**Table of density, mean nearest-neighbour distance and formation energy for crystals that contain aluminium**

For each of 6 crystals that contain aluminium, the table gives density, mean nearest-neighbour distance and formation energy. Values are results of PBE calculations carried out with VASP.

```
crystal,structure,density (g/cm³),mean nearest-neighbour distance (Å),formation energy (eV/atom)
LuTiAl2O6,P4/mmm,6.35,1.98,-2.695
Ba2TaAlO6,P4/mmm,7.23,2.15,-2.937
Ti2AlSb,Pmmm,5.70,2.85,-0.300
TaAl3,I4/mmm,6.82,2.73,-0.320
TaNb2Al7Cu,Cm,5.84,2.69,-0.268
Al2O3,Ia-3,3.74,1.88,-2.991
```

The largest mean nearest-neighbour distance in the table belongs to Ti2AlSb (2.85 Å), the smallest to Al2O3 (1.88 Å). In general, the formation energy is higher where the mean nearest-neighbour distance is larger. The relation is a tendency, not a rule. Ba2TaAlO6 and LuTiAl2O6 do not follow this tendency. Ba2TaAlO6 has the larger mean nearest-neighbour distance (2.15 Å against 1.98 Å), but its formation energy (-2.937 eV/atom) is lower than that of LuTiAl2O6 (-2.695 eV/atom).